### Maximum atomic spin moment, formation energy and volume per atom across crystals of space group P6/mmm

This table gives calculated maximum atomic spin moment, formation energy and volume per atom for 11 crystals of space group P6/mmm. The calculations used PBEsol and were run in VASP. Unlike the other columns, the mean atomic mass needs no calculation. The formula gives it.

| crystal | max. spin moment of an atom (μB) | formation energy (eV/atom) | mean atomic mass (u) | volume per atom (Å³) |
|---|---|---|---|---|
| GdPt5 | 6.8 | -0.68 | 188.78 | 17.8 |
| GdCo3Ni2 | 6.7 | -0.15 | 75.24 | 13.2 |
| EuGa2 | 6.5 | -0.60 | 97.14 | 21.6 |
| SmNi2Si3 | 5.3 | -0.68 | 58.67 | 14.2 |
| LaMn2Ni3 | 3.1 | -0.10 | 70.81 | 14.7 |
| Mn3ZnGe2 | 1.7 | 0.03 | 62.58 | 14.4 |
| YCo4B | 1.6 | -0.33 | 55.91 | 11.8 |
| LaFe3Si2 | 1.2 | -0.48 | 60.44 | 14.4 |
| YIn2Ru3 | 0.6 | 0.11 | 103.63 | 18.8 |
| NaRu3Si2 | 0.5 | -0.02 | 63.73 | 15.8 |
| CaHfNi10 | 0.3 | -0.19 | 67.12 | 12.6 |

The volume per atom is largest for EuGa2 (21.6 Å³) and smallest for YCo4B (11.8 Å³). Crystals with a higher mean atomic mass tend to have a larger volume per atom as well. The tendency does not hold for GdCo3Ni2 and NaRu3Si2. With 75.24 u, GdCo3Ni2 has a higher mean atomic mass than NaRu3Si2 (63.73 u), while its volume per atom, 13.2 Å³, is smaller than that of NaRu3Si2 (15.8 Å³).